In this section we compare 11 crystals of space group Ima2. With r2SCAN in the unnamed code, we calculate their density and formation energy, which the table lists.

| crystal | density (g/cm³) | formation energy (eV/atom) |
|---|---|---|
| HfPbN2 | 9.5 | -0.8418 |
| MoSiC2 | 5.3 | 0.2774 |
| Ca2Sc2O5 | 3.4 | -3.4942 |
| InCuSe2 | 5.7 | -0.5274 |
| HfTaSi | 12.5 | -0.6840 |
| Ca2In2O5 | 5.1 | -2.3758 |
| Ga2SbP | 5.0 | -0.2953 |
| TiPbN2 | 7.4 | -0.7689 |
| ThLaZn | 8.8 | -0.1405 |
| HfMoSi | 10.3 | -0.5639 |
| AlCuSn | 6.7 | 0.0573 |

Of all the crystals here, MoSiC2 shows the highest formation energy, at 0.2774 eV/atom, while Ca2Sc2O5 shows the lowest formation energy, at -3.4942 eV/atom. We find no clear connection between the formation energy and the density of these crystals.